Here are 7 single layers, each with its electron affinity and ionisation energy. None of these numbers is measured. They come from rev-vdW-DF2 calculations that I ran in VASP. All structures were first relaxed with PBEsol, and the calculations start from those.

\begin{tabular}{lrr}
\hline
crystal & electron affinity (eV) & ionisation energy (eV) \\
\hline
Hf2SnS6 & 5.62 & 6.68 \\
ScInSb4Se8Br2 & 4.49 & 5.61 \\
TiSn2S6 & 5.97 & 6.52 \\
CrPS4 & 5.19 & 5.82 \\
GeBi2Te2Se2 & 5.10 & 5.17 \\
GeSb2Te2Se2 & 4.82 & 5.05 \\
WMoTe2Se2 & 3.79 & 5.12 \\
\hline
\end{tabular}

The electron affinities range from 3.79 eV for WMoTe2Se2 up to 5.97 eV for TiSn2S6. Crystals with a higher ionisation energy mostly turn out to have a larger electron affinity as well. Hf2SnS6 and TiSn2S6 break the pattern. With 6.68 eV, Hf2SnS6 has the higher ionisation energy (against 6.52 eV for TiSn2S6), while its electron affinity of 5.62 eV is smaller than the 5.97 eV of TiSn2S6.